For 19 mercury vacancies, I ran PBEsol calculations in VASP and collected the outward shift of the neighbours, maximum shift of a host atom and defect formation energy in the table below.

| crystal | crystal structure | defect | mean outward shift of neighbours (Å) | max. shift of a host atom (Å) | defect formation energy (eV) |
|---|---|---|---|---|---|
| CdHgS2 | P3m1 | Hg vacancy (site 2 of 3), cell of 35 atoms | -0.147 | 0.194 | 2.59 |
| MgHgS2 | R3m | Hg vacancy, cell of 27 atoms | -0.158 | 0.227 | 2.97 |
| Mg3HgSeS3 | Pm | Hg vacancy, cell of 31 atoms | -0.407 | 0.856 | 2.24 |
| Cd3HgSe4 | R3m | Hg vacancy, cell of 31 atoms | -0.225 | 0.289 | 2.26 |
| Zn4Hg2SeS5 | R3m | Hg vacancy (next to 3 S and 1 Se), cell of 35 atoms | -0.294 | 0.329 | 2.06 |
| Zn3Hg2Se3S2 | R3m | Hg vacancy (next to 3 S and 1 Se), cell of 29 atoms | -0.227 | 0.242 | 1.92 |
| Hg | P6/mmm | Hg vacancy (11-fold site), cell of 26 atoms | -0.198 | 1.251 | 0.17 |
| Hg2TeSe | R3m | Hg vacancy (next to 3 Se and 1 Te), cell of 27 atoms | -0.166 | 0.313 | 1.58 |
| HgCdTe2 | R3m | Hg vacancy, cell of 27 atoms | -0.292 | 0.296 | 1.79 |
| ZnHgO2 | R3m | Hg vacancy, cell of 27 atoms | -0.006 | 0.250 | 2.72 |
| CdHgPI | Pmm2 | Hg vacancy, cell of 31 atoms | -0.018 | 0.134 | 2.23 |
| CsHgCl3 | cubic perovskite | Hg vacancy, cell of 39 atoms | 0.238 | 0.238 | 1.45 |
| BaHg | CsCl type | Hg vacancy, cell of 31 atoms | 0.031 | 0.031 | 0.14 |
| Be2Hg5Te7 | R3m | Hg vacancy (site 4 of 5), cell of 41 atoms | -0.391 | 0.410 | 0.92 |
| LiHg | R-3m | Hg vacancy, cell of 31 atoms | -0.039 | 0.061 | 0.09 |
| Zn2CdHg3Te6 | P3m1 | Hg vacancy (site 1 of 3), cell of 35 atoms | -0.323 | 0.343 | 1.41 |
| ZnHgS2 | R3m | Hg vacancy, cell of 27 atoms | -0.261 | 0.342 | 2.20 |
| ZnCdHgTe3 | P3m1 | Hg vacancy, cell of 23 atoms | -0.302 | 0.306 | 1.47 |
| Mg3Zn3CdHg5S12 | P31m | Hg vacancy (site 2 of 3), cell of 23 atoms | -0.178 | 0.256 | 2.72 |

The maximum shift of a host atom and the outward shift of the neighbours tend to move in opposite directions in this table. The trend breaks for the Hg vacancy in Hg and the Hg vacancy in ZnCdHgTe3. Although the Hg vacancy in Hg has the larger maximum shift of a host atom of the two (1.251 Å and 0.306 Å), its outward shift of the neighbours is larger, at -0.198 Å against -0.302 Å. Split the table into the 5 crystals that contain tellurium and the others: the mean outward shift of the neighbours is -0.295 Å for the first group and -0.135 Å for the second. The Hg vacancy in Mg3HgSeS3 sits at the low end with an outward shift of the neighbours of -0.407 Å, and the Hg vacancy in CsHgCl3 at the high end with 0.238 Å.

All defects here are neutral. Their energies refer to atoms exchanged with the pure elements.